The table lists mean nearest-neighbour distance, elastic constant C13 and density for 13 crystals of three elements. All values were calculated with PW91 in VASP 6.6.1.

```
crystal             mean nearest-neighbour distance (Å)  C13 (GPa)  density (g/cm³)
AlB2N3 (I-4m2)                                     1.65     163.05             3.39
HfSiC2 (P-4m2)                                     2.01     122.51             7.23
ScInN2 (P4/mmm)                                    2.30     121.45             6.32
AlB2As3 (I-4m2)                                    2.18      59.43             4.47
Si7Ge8Sn (P-4m2)                                   2.45      44.72             4.05
AlGa2As3 (I-4m2)                                   2.48      44.64             4.58
Cd2AsH (P4/mmm)                                    2.40      42.47             6.59
MgZnSe2 (R-3m)                                     2.71      37.10             5.10
Si6GeSn (R3m)                                      2.42      34.20             3.31
AlGa2Sb3 (I-4m2)                                   2.69      32.84             4.89
ScInSe3 (P6_3/mmc)                                 2.68      26.12             4.81
Mg2AsH (P4/mmm)                                    2.29      16.67             3.14
SnPbTe2 (P4/mmm)                                   3.24       4.92             7.06
```

For AlB2N3 the elastic constant C13 is 163.05 GPa, the highest value here. For SnPbTe2 it is 4.92 GPa, the lowest value. The mean nearest-neighbour distance and the elastic constant C13 tend to move in opposite directions in this table. Compare AlGa2As3 with Mg2AsH. The mean nearest-neighbour distance is 2.48 Å for AlGa2As3 and 2.29 Å for Mg2AsH. The elastic constant C13 is 44.64 GPa for AlGa2As3 and 16.67 GPa for Mg2AsH, so AlGa2As3 has the higher elastic constant C13 despite its larger mean nearest-neighbour distance. With 2.30 Å and 2.29 Å, the mean nearest-neighbour distances of ScInN2 and Mg2AsH nearly match. Their elastic constants C13, 121.45 GPa and 16.67 GPa, do not.